# Table of distance to the site's neighbours and change in volume per atom for sulfur-doped crystals

The table lists the distance to the site's neighbours and change in volume per atom of 7 sulfur-doped crystals, calculated with PBEsol in GPAW.

\begin{tabular}{lrrrr}
\hline
crystal & crystal structure & defect & mean distance to neighbours (Å) & change in volume (\%) \\
\hline
AlGaInAs3 & P3m1 & S-doped, cell of 24 atoms & 2.5714 & 0.1 \\
Li2ZnCl4 & spinel & S-doped, cell of 28 atoms & 2.5034 & 0.2 \\
CaMgAsI & Pmm2 & S-doped, cell of 32 atoms & 2.5931 & -1.0 \\
YSc3B8 & P6/mmm & S-doped, cell of 24 atoms & 1.9514 & 1.7 \\
Ge & diamond & S-doped, cell of 54 atoms & 2.5229 & 0.7 \\
Na4PBr & R-3m & S-doped, cell of 24 atoms & 2.9289 & -4.8 \\
Rb2ICl & P4/mmm & S-doped, cell of 32 atoms & 3.5024 & 0.1 \\
\hline
\end{tabular}

The largest distance to the site's neighbours belongs to S-doped Rb2ICl (3.5024 Å). The smallest belongs to S-doped YSc3B8 (1.9514 Å). Crystals with a larger distance to the site's neighbours mostly have a smaller change in volume per atom. S-doped Rb2ICl and S-doped CaMgAsI run against this tendency. The distance to the site's neighbours is 3.5024 Å for S-doped Rb2ICl and 2.5931 Å for S-doped CaMgAsI, but the change in volume per atom of S-doped Rb2ICl, 0.1 %, is larger than that of S-doped CaMgAsI, -1.0 %.